A survey of crystals of three elements by calculated density of states near the Fermi level and Fermi velocity

The table below collects the calculated density of states near the Fermi level and Fermi velocity of 10 crystals of three elements, obtained with PBE+SOC in FLEUR. Structural relaxation preceded these calculations and was done with PBE. The mean atomic mass in the table is not a result of the calculations but follows from the formula.

```
crystal  structure  DOS within 0.2 eV of the Fermi level (states/eV per atom)  mean atomic mass (u)  mean Fermi velocity (×10⁵ m/s)
LiInO       P4/mmm                                                      0.157                    46                             7.5
NaInO       P4/mmm                                                      0.222                    51                             5.2
AlGaCo2     P4/mmm                                                      0.535                    54                             2.5
RuMoN2       P-3m1                                                      0.850                    56                             3.6
ZrMoSi2       R-3m                                                      0.659                    61                             3.2
LiHgO       P4/mmm                                                      0.213                    75                             8.7
TaAl2Cu     I4/mmm                                                      1.063                    75                             2.7
HfMoP2       P-3m1                                                      0.397                    84                             3.6
LiPd2Sb    Heusler                                                      0.420                    85                             7.7
ReMoP2       P-3m1                                                      0.505                    86                             4.8
```

In general, a higher density of states near the Fermi level goes with a lower Fermi velocity, though not in every case. For RuMoN2, the density of states near the Fermi level of 0.850 states/eV per atom exceeds the 0.535 states/eV per atom of AlGaCo2, yet its Fermi velocity is higher, 3.6 ×10⁵ m/s against 2.5 ×10⁵ m/s, contrary to the trend. Of the crystals listed, TaAl2Cu has the highest density of states near the Fermi level, 1.063 states/eV per atom, and LiInO the lowest, 0.157 states/eV per atom.